Elastic constant C12, shear modulus, elastic constant C11 and elastic constant C44 of crystals of three elements

Using the unnamed code with PBE+D3(BJ), we computed the elastic constant C12, shear modulus, elastic constant C11 and elastic constant C44 of 17 crystals of three elements. The results are listed in the table.

```
crystal,structure,C12 (GPa),shear modulus (GPa),C11 (GPa),C44 (GPa)
GaAgO2,P4/mmm,164.59,23.90,267,2
ZnPbI4,R-3m,20.42,5.48,29,6
HfMoS4,P-6m2,67.55,26.09,170,9
Hf2CS2,I4/mmm,92.23,40.30,298,10
In2TeS,P3m1,19.49,13.98,58,10
GeSeS,P-3m1,48.55,20.70,122,10
TaWS4,P-3m1,62.92,37.71,223,13
Ti2SnS6,P-3m1,31.53,28.18,143,13
Zr3PtSe8,P-3m1,24.42,21.82,95,14
ZrHf2Se6,P-3m1,22.31,26.66,116,14
Zr3HfSe8,P-3m1,23.16,26.99,116,15
NbReS4,P-6m2,63.24,27.44,123,16
ZrTeSe,P3m1,16.52,23.86,83,18
Ti2CS2,I4/mmm,87.26,43.54,296,18
ZnH2O2,P-3m1,70.57,32.65,145,26
WTeS,P-6m2,51.48,43.71,186,27
Bi3SbSe6,R-3m,24.50,24.31,88,29
```

WTeS had the highest shear modulus of all the crystals, 43.71 GPa, whereas the shear modulus of ZnPbI4 was the lowest, 5.48 GPa. When the crystals were compared, those with a higher elastic constant C11 mostly also had a higher shear modulus. This did not hold for GaAgO2 and Ti2SnS6. The elastic constant C11 of GaAgO2 was higher, 267 GPa against 143 GPa, yet its shear modulus was lower, 23.90 GPa against 28.18 GPa.